**A table of mean nearest-neighbour distance and band gap for crystals that contain tellurium**

Below are calculated values of the mean nearest-neighbour distance and band gap for 7 crystals that contain tellurium, obtained with r2SCAN+D3(BJ) in GPAW.

```
crystal	structure	mean nearest-neighbour distance (Å)	band gap (eV)
WMo3Te4S4	Pm	2.522	0.0
AlPTe4	I222	2.496	0.0
BaCuTeF	P4/nmm	2.655	1.2
Pt2TeSe3	P-3m1	2.563	0.0
SiGeBi2Te6	P31m	2.632	0.8
NbPtTe2Se2	Pm	2.613	0.0
PdPtTe2S2	Pm	2.498	0.0
```

The largest mean nearest-neighbour distance in the table belongs to BaCuTeF, at 2.655 Å, while AlPTe4 has the smallest, at 2.496 Å. There is a general tendency for the band gap to be larger where the mean nearest-neighbour distance is larger.